Calculated maximum zone-centre phonon frequency without LO shift and transverse speed of sound for crystals of space group Pm-3n

Below are 9 crystals of space group Pm-3n. For each, the maximum zone-centre phonon frequency without LO shift and transverse speed of sound were calculated with r2SCAN, using the unnamed code.

```
crystal  max. phonon at Γ, no LO shift (cm⁻¹)  transverse speed of sound (km/s)
AgMo3                                  228.59                              2.34
Ta3Si                                  264.01                              2.40
V3Si                                   350.50                              2.69
TiMo3                                  286.72                              2.86
Nb3Sb                                  240.36                              3.09
Nb3Ir                                  300.78                              3.10
AlW3                                   356.39                              3.15
Mo3Si                                  339.27                              3.96
Cr3Si                                  429.57                              5.02
```

- The transverse speed of sound reaches its maximum for Cr3Si and its minimum for AgMo3. The two values are 5.02 km/s and 2.34 km/s.
- Crystals with a higher maximum zone-centre phonon frequency without LO shift tend to have a higher transverse speed of sound as well. The rule is not strict.
- V3Si is an exception. Its maximum zone-centre phonon frequency without LO shift is higher than that of Nb3Sb (350.50 cm⁻¹ against 240.36 cm⁻¹). Yet its transverse speed of sound, 2.69 km/s, is lower than that of Nb3Sb, 3.09 km/s.